### Calculated lattice parameter c, density of states near the Fermi level and mean nearest-neighbour distance for crystals of space group P4/nmm that contain carbon

For this part of the report, 6 crystals of space group P4/nmm that contain carbon were calculated with r2SCAN in VASP, and their lattice parameter c, density of states near the Fermi level and mean nearest-neighbour distance are given in the table. The mean atomic mass was not calculated in the runs. It was worked out from the chemical formula.

| crystal | c (Å) | DOS within 0.2 eV of the Fermi level (states/eV per atom) | mean nearest-neighbour distance (Å) | mean atomic mass (u) |
|---|---|---|---|---|
| NbMoC | 7.6565 | 0.50 | 2.1124 | 67 |
| Nb2CN | 8.9357 | 0.40 | 2.2055 | 53 |
| NbCrC | 7.1315 | 0.54 | 2.0405 | 52 |
| NbVC | 7.3041 | 0.41 | 2.0567 | 52 |
| NbSiC | 6.7237 | 0.44 | 1.9676 | 44 |
| NbAlC | 7.8426 | 0.45 | 2.0635 | 44 |

Nb2CN had the largest mean nearest-neighbour distance of all the crystals, 2.2055 Å, whereas the mean nearest-neighbour distance of NbSiC was the smallest, 1.9676 Å. When the crystals were compared, those with a larger mean nearest-neighbour distance mostly also had a larger lattice parameter c. The trend was broken by NbMoC and NbAlC: although the mean nearest-neighbour distance of NbMoC (2.1124 Å) was larger than that of NbAlC (2.0635 Å), its lattice parameter c (7.6565 Å) was smaller than that of NbAlC (7.8426 Å).